The following table collects calculated density of states near the Fermi level and work function for 9 sheets that contain sulfur. We obtain them with optB88-vdW in VASP. PBE+D3(BJ) provides the relaxed crystal structures that these calculations start from.

| crystal | form | DOS within 0.2 eV of the Fermi level (states/eV per atom) | work function (eV) |
|---|---|---|---|
| TiSeS | 3 layers | 0.23 | 5.64 |
| Nb2CS2 | 2 layers | 0.27 | 5.81 |
| WMoTe2S2 | single layer | 0.35 | 5.02 |
| HfNbS4 | 2 layers | 0.42 | 5.61 |
| HfNb3S8 | 2 layers | 0.46 | 5.61 |
| HfVS4 | single layer | 0.47 | 6.05 |
| NbWS4 | single layer | 0.50 | 6.14 |
| VMoS4 | 3 layers | 0.55 | 6.23 |
| NbS2 | single layer | 0.61 | 5.53 |

We find no clear pattern between the density of states near the Fermi level and the work function in these crystals. Of all entries, VMoS4 has the largest work function, at 6.23 eV, and WMoTe2S2 the smallest work function, at 5.02 eV.